Using VASP, the density, minimum direct gap and mean nearest-neighbour distance were calculated at the SCAN level for 11 crystals that contain germanium, and the values are summarised in the following table.

```
crystal            density (g/cm³)  minimum direct gap (eV)  mean nearest-neighbour distance (Å)
SiGe3 (P3m1)                 4.624                     0.27                               2.4221
Si3Ge5Sn2 (I-4m2)            4.732                     0.29                               2.4669
Ge3SnTe4 (Cm)                6.267                     0.38                               2.8691
Si2GeSn (P-4m2)              4.245                     0.48                               2.4754
SiGe3 (P-6m2)                4.622                     0.50                               2.4158
Si7Ge (P-43m)                2.754                     0.60                               2.3576
SiGe (Pmc2_1)                3.921                     0.84                               2.3780
Si7Ge (P-4m2)                2.759                     0.91                               2.3562
Si5Ge (C2/m)                 2.891                     1.07                               2.3516
SiGe2 (C2/m)                 4.396                     1.29                               2.3832
Si3GeO8 (C2)                 2.798                     5.42                               1.6243
```

The mean nearest-neighbour distance and the density broadly increase together across the table. The comparison of Si2GeSn with SiGe3 (P3m1) runs counter to this trend. Although Si2GeSn has the larger mean nearest-neighbour distance of the two (2.4754 Å against 2.4221 Å), its density is lower (4.245 g/cm³ against 4.624 g/cm³). The same holds for Si7Ge (P-43m) relative to Si5Ge. Although the mean nearest-neighbour distance of Si7Ge (P-43m) (2.3576 Å) is larger than that of Si5Ge (2.3516 Å), the density of Si7Ge (P-43m) (2.754 g/cm³) is lower than that of Si5Ge (2.891 g/cm³). The mean nearest-neighbour distance of Si7Ge (P-4m2) (2.3562 Å) is close to that of SiGe2 (2.3832 Å), whereas their densities differ appreciably (2.759 g/cm³ and 4.396 g/cm³).